**Band gaps of crystals of space group R-3c that contain oxygen**

The rows hold 12 crystals of space group R-3c that contain oxygen. Their band gaps are calculated values, obtained with r2SCAN in VASP 6.6.1. The geometries come from an earlier relaxation with PBE. Unlike the other values, mean atomic mass is taken directly from the formula.

| crystal | mean atomic mass (u) | band gap (eV) |
|---|---|---|
| MgCO3 | 16.9 | 5.7 |
| CaCO3 | 20.0 | 5.7 |
| ScBO3 | 20.8 | 4.8 |
| MnBO3 | 22.7 | 0.0 |
| FeCO3 | 23.2 | 0.0 |
| LiNbO3 | 29.6 | 2.8 |
| Mn2O3 | 31.6 | 0.0 |
| YAlO3 | 32.8 | 5.7 |
| CdCO3 | 34.5 | 3.2 |
| Ga2O3 | 37.5 | 3.0 |
| LaAlO3 | 42.8 | 4.6 |
| AlBiO3 | 56.8 | 2.9 |

Across these rows, band gap and mean atomic mass vary without a clear pattern.